Volume per atom, band gap and density in crystals that contain potassium

The table below lists the volume per atom, band gap and density of 11 crystals that contain potassium, all of which I calculated with PBE in GPAW.

```
crystal	structure	volume per atom (Å³)	band gap (eV)	density (g/cm³)
K2CaZrO4	F-43m	26.902	1.57	2.110
K2PdC2	P-3m1	24.403	1.40	2.840
KNaSiAs2	Ima2	27.852	0.87	2.862
KI	CsCl type	40.654	3.27	3.390
KRu2S6	Fd-3m	23.078	0.00	3.466
K4BiAsO5	Amm2	22.645	0.00	3.468
K2Na3Ag3Se4	Cm	28.950	0.95	3.760
K2TaNbS6	Fm-3m	23.062	0.00	3.920
K2PtI6	Fm-3m	41.154	0.37	4.639
KInPd	half-Heusler	28.955	0.00	4.977
KHf2BiO6	Amm2	14.579	3.48	7.985
```

In this table the band gap and the density show no clear relation.

Band gaps calculated with PBE are usually smaller than measured ones.